## Volume per atom, band gap and density in crystals of space group Cm

Listed below are 10 crystals of space group Cm with their volume per atom, band gap and density, as computed with PBE in VASP 6.6.1. The mean atomic mass is not a result of the calculations. It follows from the chemical formula.

```
crystal        mean atomic mass (u)  volume per atom (Å³)  band gap (eV)  density (g/cm³)
Mg3ZnO4                       25.29                12.208           2.52             3.44
Al4SbAs2P                     51.31                24.367           0.94             3.50
Al2Ga4SbAs2P3                 58.12                23.126           0.63             4.17
InB5N6                        21.08                 7.993           0.35             4.38
Al5GaIn2As6N2                 56.99                21.215           0.00             4.46
Si5Sn4C                       62.73                23.066           0.00             4.52
Al3In3Sb4P2                   81.20                29.655           0.00             4.55
Si2Ge5Sn                      67.25                24.233           0.00             4.61
MgCo3O4                       33.14                11.915           0.24             4.62
HfNb5C5                       63.92                12.450           0.00             8.52
```

Of the crystals listed, Al3In3Sb4P2 has the largest volume per atom (29.655 Å³) and InB5N6 the smallest (7.993 Å³). A larger volume per atom tends to accompany a higher mean atomic mass, though not in every case. Al4SbAs2P and HfNb5C5 are one exception. Al4SbAs2P has the larger volume per atom of the two, 24.367 Å³ compared with 12.450 Å³, while its mean atomic mass, 51.31 u, is lower than that of HfNb5C5, 63.92 u. Mg3ZnO4 and HfNb5C5 have nearly the same volume per atom (12.208 Å³ and 12.450 Å³) but clearly different values of mean atomic mass (25.29 u and 63.92 u).

Whether each of these crystals can be prepared is not determined by such calculations. Some are known only as theoretical structures.